I calculated the maximum atomic spin moments of 15 crystals that contain chromium with LDA, using GPAW, and the values are collected in the table below. Before these calculations I had relaxed the crystal structures with rev-vdW-DF2. I added the mean atomic mass for comparison, but it comes straight from the formula rather than from the calculations.

| crystal | structure | max. spin moment of an atom (μB) | mean atomic mass (u) |
|---|---|---|---|
| CrSe2 | Fd-3m | 2.28 | 69.98 |
| NbCrSe4 | Pmn2_1 | 2.22 | 76.80 |
| CrSnTe3 | R-3 | 2.81 | 110.70 |
| CrS2 | Fd-3m | 2.07 | 38.71 |
| TiCrCl6 | R3 | 2.86 | 39.07 |
| CrCl3 | R-3 | 2.69 | 39.59 |
| TaCrSe4 | Pmn2_1 | 2.37 | 91.47 |
| CrBr3 | R-3 | 2.75 | 72.93 |
| VCrTe4 | P2/m | 2.47 | 102.22 |
| CrFeI3Br3 | R3 | 3.49 | 91.03 |
| MnCrP2S6 | C2 | 3.75 | 36.12 |
| TiCrCl6 | C2 | 2.85 | 39.07 |
| CrCoS2Br2 | Pmm2 | 2.58 | 55.81 |
| CrGaS2Cl2 | Pmm2 | 2.67 | 42.79 |
| CrFeBr3F3 | R3 | 3.72 | 50.57 |

I get the largest maximum atomic spin moment for MnCrP2S6 (3.75 μB) and the smallest maximum atomic spin moment for CrS2 (2.07 μB). There is no pattern I can make out linking mean atomic mass to maximum atomic spin moment for these crystals. The maximum atomic spin moment of CrS2 is 2.07 μB and that of TiCrCl6 (R3) is 2.86 μB, even though their mean atomic masses are nearly equal (38.71 u and 39.07 u). For the 3 crystals that contain selenium I get a mean maximum atomic spin moment of 2.29 μB, against 2.89 μB for all the others. Whether all these crystals can be made is not something these calculations reveal, and some of them exist only on paper.